**Crystals with the fcc structure compared by density and volume per atom**

For 6 crystals with the fcc structure, the density and volume per atom below were computed with r2SCAN+D4 using the unnamed plane-wave code.

```
crystal,density (g/cm³),volume per atom (Å³)
Ir,22.59,14.1
Tc,11.30,14.2
Pt,21.36,15.2
Al,2.85,15.7
Ag,10.53,17.0
Ti,4.61,17.3
```

Ir has the highest density in the table, 22.59 g/cm³, and Al the lowest, 2.85 g/cm³. Where the volume per atom is larger, the density tends to be lower.

The trend fails for Pt against Tc. With the larger volume per atom (15.2 Å³ against 14.2 Å³), Pt has the higher density (21.36 g/cm³ against 11.30 g/cm³). The higher density of Pt comes from heavier atoms: 195 u on average, against 97 u for Tc. This outweighs its larger volume per atom. Ir and Tc almost match in volume per atom (14.1 Å³ against 14.2 Å³). Their densities, 22.59 g/cm³ and 11.30 g/cm³, do not.